# Computed Debye temperature, Young's modulus and Poisson's ratio for a set of crystals that contain aluminium

This section reports the Debye temperature, Young's modulus and Poisson's ratio of 16 crystals that contain aluminium. The values were calculated with MACE, using MACE-MPA-0.

| crystal | structure | elastic Debye temperature (K) | Young's modulus (GPa) | Poisson's ratio |
|---|---|---|---|---|
| AlAg6Pb | Pmm2 | 166 | 46.13 | 0.384 |
| Al2In2Sb3N | Cmm2 | 195 | 42.66 | 0.368 |
| GaAlSb2 | Ima2 | 250 | 66.22 | 0.286 |
| Al7BSb4As4 | Pm | 280 | 64.92 | 0.323 |
| AlGa4As5 | Imm2 | 307 | 86.92 | 0.288 |
| Al2Ga4As5P | P1 | 329 | 91.33 | 0.299 |
| Al8Sb3As3P2 | P3m1 | 334 | 81.52 | 0.310 |
| Zr3Al3Cu2Rh | P-62m | 374 | 137.62 | 0.297 |
| MnAl2Ni3 | I4/mmm | 417 | 143.26 | 0.348 |
| AlCoCu | Imma | 422 | 151.66 | 0.335 |
| TiAl2CoNi2 | Amm2 | 426 | 144.89 | 0.347 |
| Ba2AlSbO6 | Fm-3m | 494 | 205.33 | 0.262 |
| AlGa4In3O12 | R3 | 514 | 197.00 | 0.316 |
| Sc2TiAlO6 | R32 | 516 | 122.96 | 0.361 |
| AlBPN | Pmc2_1 | 568 | 115.33 | 0.325 |
| AlFeO3 | R3c | 694 | 230.58 | 0.295 |

The Debye temperatures roughly follow the Young's moduli, with the higher Debye temperatures found mostly among the crystals of higher Young's modulus. A counterexample is AlCoCu, whose Young's modulus (151.66 GPa) is higher than that of AlBPN (115.33 GPa) but whose Debye temperature (422 K) is lower than the value for AlBPN (568 K).